The table covers 9 films that contain fluorine. Each row gives electron affinity, ionisation energy and minimum direct gap as calculated with PBE0@PBE, using GPAW. These values use structures that I first relax with PBE.

```
crystal         crystal structure                   film  electron affinity (eV)  ionisation energy (eV)  minimum direct gap (eV)
CdF2(111)                fluorite                 15.9 Å                   4.574                    10.4                    6.111
YTeF(100)                  P4/nmm                  6.1 Å                   2.063                     4.8                    2.882
SnF2(001)                P4_12_12                 10.7 Å                   1.716                     6.8                    5.094
NaBiF4(11-20)                R-3m                  8.2 Å                   1.650                     8.2                    6.619
Ca2PbF6(10-10)              P-3m1                 10.4 Å                   1.516                     8.3                    6.921
CaF2(010)                       –  8 Å, F at the surface                   1.460                    10.2                    8.719
SrMgF4(010)                Cmc2_1                 22.1 Å                   0.926                    10.2                    9.238
CsLaNF(11-20)                 R3m                  7.7 Å                   0.770                     3.0                    2.202
KF(001)                 rock salt                  5.4 Å                   0.467                     8.1                    7.663
```

On the whole, the ionisation energy rises with the minimum direct gap: where the minimum direct gap is larger, the ionisation energy tends to be higher too. KF(001) and CdF2(111) go against this: KF(001) has the larger minimum direct gap (7.663 eV against 6.111 eV), yet its ionisation energy is lower, 8.1 eV against 10.4 eV. The minimum direct gap is largest for SrMgF4(010), at 9.238 eV, and smallest for CsLaNF(11-20), at 2.202 eV.